Let's start with the table. It has 6 crystals of space group I-42m, and the density, band gap and lattice parameter a for each come from calculations with PBEsol+D3(BJ) in SIESTA.

```
crystal	density (g/cm³)	band gap (eV)	a (Å)
AlGa3P4	3.7	1.5	5.43
Li2CdSnS4	3.6	1.9	5.59
GaAgHg2Te4	7.2	0.0	6.34
CdAu2SnS4	6.8	0.0	5.69
Ga3AlAs4	4.9	1.0	5.64
Ga3AlN4	5.5	2.5	4.46
```

Among these crystals, GaAgHg2Te4 has the largest lattice parameter a, 6.34 Å, while Ga3AlN4 has the smallest, 4.46 Å. There's a tendency here in the other direction. Where the band gap is larger, the lattice parameter a is usually smaller. Not every crystal fits, though. Li2CdSnS4 has a band gap of 1.9 eV against 1.5 eV for AlGa3P4, but its lattice parameter a, at 5.59 Å, is larger than the 5.43 Å of AlGa3P4.